**Calculated maximum gap near the Fermi level and change in volume per atom of point defects in crystals that contain oxygen**

The table lists the maximum gap near the Fermi level and change in volume per atom of 9 point defects in crystals that contain oxygen. All values were calculated with PBE in Quantum ESPRESSO.

```
crystal   crystal structure                                                             defect  max. gap near the Fermi level (eV)  change in volume (%)
Na2CaOF2             P4/mmm                                         Li-doped, cell of 24 atoms                               2.235                  -2.1
Ca3SiO5                 R3m                                         Cu-doped, cell of 27 atoms                               2.147                  -1.6
MgZnO2                  R3m  N-doped, +3% biaxial strain in the (0001) plane, cell of 28 atoms                               0.807                  -0.1
SiO2               P4_12_12                                         Ge-doped, cell of 24 atoms                               5.004                   0.0
SrTiO3     cubic perovskite                                         Ba-doped, cell of 40 atoms                               1.826                   0.9
BaTiO3                  R3m                                         Hf-doped, cell of 35 atoms                               2.601                   1.4
ZrO2                   Ccce                     25% N, −3.6% biaxial strain in the (110) plane                               2.046                   2.6
Ga2O3                  R-3c                                         Pb-doped, cell of 40 atoms                               1.437                   3.7
LuY2ScO6               P3m1                                         Cl-doped, cell of 30 atoms                               3.825                  12.0
```

Knowing the change in volume per atom of a crystal here says little about its maximum gap near the Fermi level.